**Calculated maximum gap near the Fermi level and maximum atomic spin moment of point defects in crystals that contain titanium**

This page collects calculated maximum gap near the Fermi level and maximum atomic spin moment for 13 point defects in crystals that contain titanium. The calculations used PBE as implemented in Quantum ESPRESSO 7.5.

```
crystal	crystal structure	defect	max. gap near the Fermi level (eV)	max. spin moment of an atom (μB)
NaSr2LaTi4O12	P-42m	Ti vacancy, cell of 39 atoms	1.9	0.39
Ti2MnNiO6	R3	Cu-doped, cell of 40 atoms	0.3	3.79
BaTiO3	R3m	8.33% N	1.6	0.54
Ba2HfTiO6	Amm2	Ba vacancy, cell of 29 atoms	2.9	0.16
PbTiO3	Cmm2	N-doped, +1% biaxial strain in the (110) plane, cell of 30 atoms	1.3	0.53
TiMnO3	R-3	Mn-on-Ti antisite, cell of 40 atoms	0.8	3.93
MgTi2MnO6	R3	Ti-on-Mn antisite, cell of 40 atoms	0.8	3.91
ZrTi2Pb3O9	Cmm2	Sb-doped, cell of 30 atoms	1.3	0.10
TiO2	I4_1/amd	N-doped, +2.4% biaxial strain in the (001) plane, cell of 30 atoms	0.9	0.54
Ba2TiSnO6	Pmm2	Fe-doped, cell of 40 atoms	0.8	2.78
HfTiNi2O6	R3	Cu-doped, cell of 40 atoms	0.9	1.58
HfTiO4	I-4m2	Ti vacancy, cell of 29 atoms	2.5	0.39
HfTi3O8	P2/m	6.25% F	2.1	0.28
```

The maximum gap near the Fermi level is largest for the Ba vacancy in Ba2HfTiO6 and smallest for Cu-doped Ti2MnNiO6, with values of 2.9 eV and 0.3 eV. There is a general tendency for the maximum gap near the Fermi level to be smaller in crystals where the maximum atomic spin moment is larger.

An exception appears with the Ti vacancy in HfTiO4, whose maximum atomic spin moment of 0.39 μB exceeds that of Sb-doped ZrTi2Pb3O9 (0.10 μB). Its maximum gap near the Fermi level, 2.5 eV, is nevertheless larger than that of Sb-doped ZrTi2Pb3O9, 1.3 eV. Averaged over the 4 crystals that contain hafnium, the maximum gap near the Fermi level is 2.1 eV. For the rest it is 1.1 eV.